We calculated the densities of 9 crystals of space group Cm with MACE-MPA-0 in MACE 0.3.16, and the table collects the results. Unlike the other columns, the mean atomic mass comes directly from the formula, not from the calculations.

```
crystal       mean atomic mass (u)  density (g/cm³)
CoNiPbS4                     64.72            5.447
TiVO4                        27.13            3.695
Ga3InSbP3                    67.33            4.597
Mg2CdCu3O6                   37.30            4.898
CuAgSnSe3                    87.84            5.578
InB5N6                       21.08            4.281
Zn4SeS3                      54.58            4.304
Mg2ZnCd2CuO6                 41.53            5.070
InAg2                       110.19            9.278
```

InAg2 has the highest density in the table, 9.278 g/cm³, and TiVO4 the lowest, 3.695 g/cm³. Comparing any two crystals, the one with the higher density usually has the higher mean atomic mass too. Mg2CdCu3O6 and Zn4SeS3 go against this tendency: Mg2CdCu3O6 has the higher density (4.898 g/cm³ against 4.304 g/cm³), yet its mean atomic mass, 37.30 u, is lower than that of Zn4SeS3, 54.58 u. Although the atoms of Zn4SeS3 are heavier, it is the less dense of the two. Its atoms take up more room: the volume per atom is 21.06 Å³, against 12.65 Å³ for Mg2CdCu3O6. Density is mean atomic mass over volume per atom, so the volume difference outweighs the mass difference. Another exception is Mg2ZnCd2CuO6 compared with Ga3InSbP3. Although Mg2ZnCd2CuO6 has the higher density, 5.070 g/cm³ against 4.597 g/cm³ for Ga3InSbP3, it has a lower mean atomic mass: 41.53 u against 67.33 u. The heavier atoms of Ga3InSbP3 do not make it denser than Mg2ZnCd2CuO6, because they are spread over more space. Its volume per atom, 24.32 Å³, exceeds the 13.60 Å³ of Mg2ZnCd2CuO6, and density is mass divided by volume per atom.